For 8 crystals that contain sulfur, the density, formation energy and mean nearest-neighbour distance were computed at the PET-OMAD-S level with UPET 0.3.1. The table gives the results.

```
crystal            density (g/cm³)  formation energy (eV/atom)  mean nearest-neighbour distance (Å)
La3PbS4 (Pm-3m)              6.282                     -1.6989                                2.918
BaSrHf2S6 (P-6m2)            5.424                     -1.7795                                2.684
Cd7SeS6 (R3m)                4.981                     -0.6201                                2.529
MgHg2SeS2 (I-4m2)            6.201                     -0.5934                                2.517
MgCdS2 (I-42d)               3.536                     -1.0274                                2.463
Zn5CdSe3S3 (Cm)              4.942                     -0.6960                                2.380
Zn3Se2S (Imm2)               5.028                     -0.7200                                2.361
AlGaHgS4 (I-4)               4.561                     -0.7155                                2.307
```

No crystal in the table exceeds the mean nearest-neighbour distance of La3PbS4, and none falls below that of AlGaHgS4. Crystals with a larger mean nearest-neighbour distance mostly have a higher density as well.

Compare MgCdS2 and Zn3Se2S: the mean nearest-neighbour distance is 2.463 Å for MgCdS2 and 2.361 Å for Zn3Se2S, while the density is 3.536 g/cm³ and 5.028 g/cm³. Against the tendency, the density of MgCdS2 is lower. A similar mean nearest-neighbour distance does not guarantee a similar density. Cd7SeS6 and MgHg2SeS2 have mean nearest-neighbour distances of 2.529 Å and 2.517 Å but densities of 4.981 g/cm³ and 6.201 g/cm³.